The table lists band gaps on the k-point mesh for 6 crystals that contain fluorine, calculated at the r2SCAN level with VASP. Structures were relaxed beforehand with PBE+U. Gaps under 0.1 eV are given as zero. Unlike the other columns, the mean atomic mass is fixed by the formula alone.

```
crystal	gap on the k-point mesh (eV)	mean atomic mass (u)
Ba4Fe3F14 (P-62m)	1.3	46.8
Li2GaFeF7 (Imma)	1.3	24.8
CaVAgF6 (P-31c)	1.1	34.8
MnZn2CrF10 (P2_1/c)	0.9	30.5
Ni2Ag2F7 (C2/m)	0.0	42.4
KNi2F6 (C2/c)	0.0	30.1
```

The band gap on the k-point mesh appears unrelated to the mean atomic mass within this set. Despite similar mean atomic masses, 30.5 u and 30.1 u, the band gap on the k-point mesh of MnZn2CrF10 (0.9 eV) differs clearly from that of KNi2F6 (0.0 eV).